For 17 films with (001) faces, the electron affinity and band gap given below were obtained from PBE calculations carried out in Quantum ESPRESSO. All values refer to crystal structures that had been relaxed with PBEsol in an earlier step.

```
crystal       crystal structure                     film  electron affinity (eV)  band gap (eV)
Ge(001)                 diamond          7.1 Å, H-capped                     3.5            1.5
TaNO(001)                P2_1/c                    7.7 Å                     5.0            1.9
ScN(001)              rock salt                    4.5 Å                     2.8            0.5
Si(001)                 diamond          5.4 Å, H-capped                     3.4            2.0
PbS(001)              rock salt                    8.9 Å                     3.4            0.9
LiMgN(001)                 Pnma                   12.5 Å                     2.4            0.5
MgO(001)              rock salt                   16.8 Å                     1.5            3.7
PdTe2(001)                 Pa-3                    6.6 Å                     4.6            0.2
HfO2(001)                P2_1/c                   10.3 Å                     3.3            3.8
Ta2ZnO6(001)                 C2                    5.8 Å                     2.1            3.8
CsCl(001)             rock salt                   13.8 Å                     1.0            4.7
SiGeO4(001)              P2_1/c                    9.4 Å                     4.5            2.7
NaCl(001)             rock salt                   11.2 Å                     1.6            5.1
InI(001)                      –  12 Å, In at the surface                     3.6            1.5
SrH2(001)                     –   14 Å, H at the surface                     1.2            3.0
OsSe2(001)                 Pa-3                   11.9 Å                     4.6            0.2
Sr4H7Cl(001)                  –  14 Å, Cl at the surface                     2.3            3.3
```

Electron affinity and band gap are negatively correlated in this set: crystals whose electron affinity is larger mostly have a smaller band gap. The trend does not hold for SiGeO4(001) and LiMgN(001). Although the electron affinity of SiGeO4(001), 4.5 eV, is larger than that of LiMgN(001), 2.4 eV, the band gap of SiGeO4(001) (2.7 eV) is larger than that of LiMgN(001) (0.5 eV). The mean electron affinity is 1.6 eV for the 3 crystals that contain chlorine and 3.3 eV for all other crystals in the table. Among these crystals, TaNO(001) has the largest electron affinity (5.0 eV) and CsCl(001) the smallest electron affinity (1.0 eV).